## Table of Poisson's ratio and shear modulus: crystals that contain zinc

For 15 crystals that contain zinc we calculated the Poisson's ratio and shear modulus with SevenNet-0 in SevenNet. The values are set out in the following table. Mean atomic mass is included for reference. It is set by the formula and is not a calculated quantity.

```
crystal      structure  Poisson's ratio  shear modulus (GPa)  mean atomic mass (u)
MgZn2CdTe4          Cm            0.354                 12.4                  97.2
Mg3Zn2CdTe6         Pm            0.354                 11.7                  90.1
MgZnIn4N4F4      F-43m            0.364                 24.9                  48.6
Zn3CdSeS3          R3m            0.334                 23.3                  60.5
MnZn4            Im-3m            0.337                 30.4                  63.3
Mn3Zn4Cu         Im-3m            0.385                 18.5                  61.2
Zn4Cd3O7          Imm2            0.383                 28.9                  50.8
Mg2Zn3O5         I-4m2            0.350                 40.7                  32.5
ZnCdO2           P-4m2            0.387                 27.6                  52.4
ZnCd2HgS4         P3m1            0.365                 15.9                  77.4
Zn3AlGaO6          R3m            0.371                 44.5                  35.3
HfZnCu2S4        I-42m            0.379                 18.1                  62.4
ZnS           wurtzite            0.309                 30.5                  48.7
ZnGa2O4         spinel            0.329                 63.5                  38.4
ZnCd3Te3Se         R3m            0.374                  9.8                 108.0
```

At the top of the range for shear modulus is ZnGa2O4, with 63.5 GPa. At the bottom is ZnCd3Te3Se, with 9.8 GPa. On the whole, crystals with a higher mean atomic mass have a lower shear modulus. This does not hold for every pair. MnZn4 has the higher mean atomic mass (63.3 u against 48.6 u for MgZnIn4N4F4), yet its shear modulus is higher: 30.4 GPa against 24.9 GPa. Another exception concerns ZnGa2O4 and Mg2Zn3O5. Although ZnGa2O4 has the higher mean atomic mass of the two, 38.4 u as opposed to 32.5 u, its shear modulus of 63.5 GPa is higher than the 40.7 GPa found for Mg2Zn3O5.